### Table of band gap and formation energy for crystals of space group R-3m that contain oxygen

For 11 crystals of space group R-3m that contain oxygen, the band gap and formation energy were calculated with PBE, using GPAW, and are collected in the following table. The mean atomic mass in the table was not calculated but follows from the formula of each crystal.

| crystal | band gap (eV) | formation energy (eV/atom) | mean atomic mass (u) |
|---|---|---|---|
| Rb2O | 0.2 | -0.8983 | 62 |
| Pb4BiSb3O14 | 1.3 | -0.9113 | 74 |
| LiRhO2 | 1.3 | -1.1725 | 35 |
| Sn4BiSb3O14 | 2.0 | -1.3712 | 58 |
| Ca2TeO | 0.7 | -1.9577 | 56 |
| HfSnO4 | 2.2 | -2.3789 | 60 |
| TaAlO4 | 1.8 | -2.4401 | 45 |
| KLaO2 | 3.9 | -2.6277 | 53 |
| KScO2 | 3.7 | -2.7530 | 29 |
| KYO2 | 4.1 | -2.7711 | 40 |
| Y4ZrHf3O14 | 3.2 | -3.5081 | 55 |

A tendency can be seen for the band gap to be smaller where the formation energy is higher. This does not hold for KLaO2 and Y4ZrHf3O14. The formation energy of KLaO2 is higher (-2.6277 eV/atom against -3.5081 eV/atom), but its band gap is larger, at 3.9 eV against 3.2 eV. The 3 crystals that contain potassium have a mean band gap of 3.9 eV, and the others one of 1.6 eV.